**Work function, density of states near the Fermi level and surface energy of films that contain gold**

This table summarises the work function, density of states near the Fermi level and surface energy of 16 films that contain gold. The values are not measured but were calculated with PBEsol in Quantum ESPRESSO 7.5.

```
crystal	crystal structure	film	work function (eV)	DOS within 0.2 eV of the Fermi level (states/eV per atom)	surface energy (J/m²)
Ti2AuPt(110)	P4/mmm	8.0 Å	4.216	1.1	1.91
Hf2Au(001)	I4/mmm	17.3 Å	4.118	1.1	2.90
Zr4AuP(101)	P4/mcc	8.3 Å	3.635	1.1	1.80
In2Ni3Au(100)	I4mm	3.9 Å	4.577	1.0	1.32
AuPt(11-20)	R-3m	8.4 Å	5.293	1.0	1.87
TiAu2(110)	I4/mmm	7.2 Å	4.776	0.9	1.44
AuO2(001)	I4_1/amd	11.8 Å	6.475	0.9	1.54
ZrHfAu4(100)	C2/m	8.7 Å	5.266	0.7	1.80
TiAu4(001)	I4/m	7.9 Å	4.635	0.6	1.71
Mn2CoAu(110)	P4/mmm	8.4 Å	4.680	0.6	1.87
BaMnAu2(110)	P4/mmm	4.9 Å	2.728	0.5	0.50
CdAu(11-20)	WC type	7.6 Å	4.464	0.4	0.89
AuSe(010)	C2/m	5.6 Å	4.834	0.4	0.85
MgAu(110)	CsCl type	9.2 Å	4.160	0.3	0.98
CuAu(110)	P4/mmm	16.0 Å	4.978	0.3	1.44
Li2Au5(100)	C2/m	4.7 Å	4.943	0.2	0.92
```

Crystals with a higher density of states near the Fermi level tend, on the whole, to have a higher surface energy as well. One departure concerns In2Ni3Au(100) and Mn2CoAu(110). With a density of states near the Fermi level of 1.0 states/eV per atom, In2Ni3Au(100) exceeds Mn2CoAu(110) (0.6 states/eV per atom), while its surface energy, at 1.32 J/m², is lower than that of Mn2CoAu(110), at 1.87 J/m².